## Films with (001) faces: surface energy and mean nearest-neighbour distance

For this part of the report we calculated the surface energy and mean nearest-neighbour distance of 7 films with (001) faces using EAM in LAMMPS, and the results are collected in the table.

| crystal | crystal structure | film | surface energy (J/m²) | mean nearest-neighbour distance (Å) |
|---|---|---|---|---|
| WMo2(001) | Fmmm | 13.5 Å | 2.06 | 2.722 |
| AgAu6(001) | C2/m | 6.4 Å | 1.29 | 2.719 |
| Nb(001) | bcc | 9.9 Å | 2.35 | 2.762 |
| AuPd(001) | P2/m | 4.6 Å | 1.17 | 2.705 |
| Ni2Cu3(001) | C2/m | 8.0 Å | 2.07 | 2.478 |
| Fe(001) | bcc | 4.2 Å | 2.47 | 2.511 |
| FeCo(001) | Imma | 4.0 Å | 1.76 | 2.427 |

Of all the crystals in the table, Fe(001) has the highest surface energy (2.47 J/m²) and AuPd(001) the lowest (1.17 J/m²). In this table we could not see any clear relation between the surface energy and the mean nearest-neighbour distance.